For 12 crystals that contain silicon, the band gaps below were calculated with TASK in GPAW. Structures: relaxed with PBEsol before the calculations reported here. The mean atomic mass needs no calculation of the crystal. The formula gives it.

<table>
<tr><th>crystal</th><th>structure</th><th>band gap (eV)</th><th>mean atomic mass (u)</th></tr>
<tr><td>MgSiAs2</td><td>I-42d</td><td>2.08</td><td>50.56</td></tr>
<tr><td>SiO2</td><td>I4_1/amd</td><td>8.58</td><td>20.03</td></tr>
<tr><td>SiSn</td><td>P6_3/mmc</td><td>0.79</td><td>73.40</td></tr>
<tr><td>HfZn2SiO6</td><td>R3</td><td>5.29</td><td>43.33</td></tr>
<tr><td>SiGe</td><td>P6_3/mmc</td><td>0.94</td><td>50.36</td></tr>
<tr><td>Si3Ge</td><td>P-6m2</td><td>0.84</td><td>39.22</td></tr>
<tr><td>ZrZn2SiO6</td><td>R3</td><td>5.29</td><td>34.61</td></tr>
<tr><td>SiGe</td><td>zinc blende</td><td>1.11</td><td>50.36</td></tr>
<tr><td>Si3N4</td><td>P6_3/m</td><td>6.00</td><td>20.04</td></tr>
<tr><td>Si4PbC5</td><td>I-4m2</td><td>1.48</td><td>37.96</td></tr>
<tr><td>ZrSiGe2O8</td><td>P2/m</td><td>2.83</td><td>32.71</td></tr>
<tr><td>SiSe2</td><td>P3_121</td><td>2.41</td><td>62.01</td></tr>
</table>

- Where the band gap is larger, the mean atomic mass tends to be lower.
- The tendency does not hold for SiSe2 against Si3Ge. With a band gap of 2.41 eV against 0.84 eV, SiSe2 still has a mean atomic mass of 62.01 u, which is higher than the 39.22 u of Si3Ge.
- Split the table: 4 crystals contain oxygen, with a mean band gap of 5.50 eV. The others average 1.96 eV.